This table contains minimum direct gaps of 6 crystals that contain calcium, computed at the WC level with ABINIT. Structural relaxation had been carried out separately, with PBEsol, prior to these calculations. Unlike the other columns, the mean atomic mass follows from the formula alone.

```
crystal  structure  mean atomic mass (u)  minimum direct gap (eV)
CaTiO3        P4mm                 27.19                     2.82
Ca2PCl        R-3m                 36.65                     1.65
CaZn2P2      P-3m1                 46.56                     1.00
Ca2PBr        R-3m                 47.76                     1.71
CaHfSO2     P4/mmm                 56.53                     2.73
Ca2PI         R-3m                 59.51                     1.76
```

Across the table, the minimum direct gap shows no clear dependence on the mean atomic mass.